### Crystals of space group I-4m2 compared by maximum zone-centre phonon frequency without LO shift, formation energy and density

For 10 crystals of space group I-4m2, the maximum zone-centre phonon frequency without LO shift, formation energy and density were calculated with SevenNet at the SevenNet-0 level and are given in the table.

```
crystal    max. phonon at Γ, no LO shift (cm⁻¹)  formation energy (eV/atom)  density (g/cm³)
Hf2SiSnO8                                 910.6                       −2.78            7.184
ZrHfGe2O8                                 847.0                       −2.57            6.238
ErNbO4                                    677.0                       −3.06            5.990
In3Sb2P                                   260.6                       −0.11            5.196
Ga3Sb2P                                   290.6                       −0.19            5.066
ZrTi2NbO8                                 805.8                       −2.87            4.563
ZrSi4Ge5                                  345.9                        0.09            4.080
Al3Sb2P                                   357.2                       −0.28            3.716
Al3As2P                                   393.1                       −0.54            3.213
Mg3Se2S                                   318.1                       −1.30            2.836
```

- Hf2SiSnO8 has the highest maximum zone-centre phonon frequency without LO shift (910.6 cm⁻¹) and In3Sb2P the lowest (260.6 cm⁻¹).
- A higher formation energy usually goes together with a lower maximum zone-centre phonon frequency without LO shift in this table.
- This does not hold for Hf2SiSnO8 and ErNbO4: Hf2SiSnO8 has the higher formation energy of the two, −2.78 eV/atom compared with −3.06 eV/atom, while its maximum zone-centre phonon frequency without LO shift of 910.6 cm⁻¹ is higher than the 677.0 cm⁻¹ of ErNbO4.
- For Al3Sb2P 357.2 cm⁻¹, Ga3Sb2P 290.6 cm⁻¹, In3Sb2P 260.6 cm⁻¹, where only one element changes down its group, the maximum zone-centre phonon frequency without LO shift becomes smaller at every step.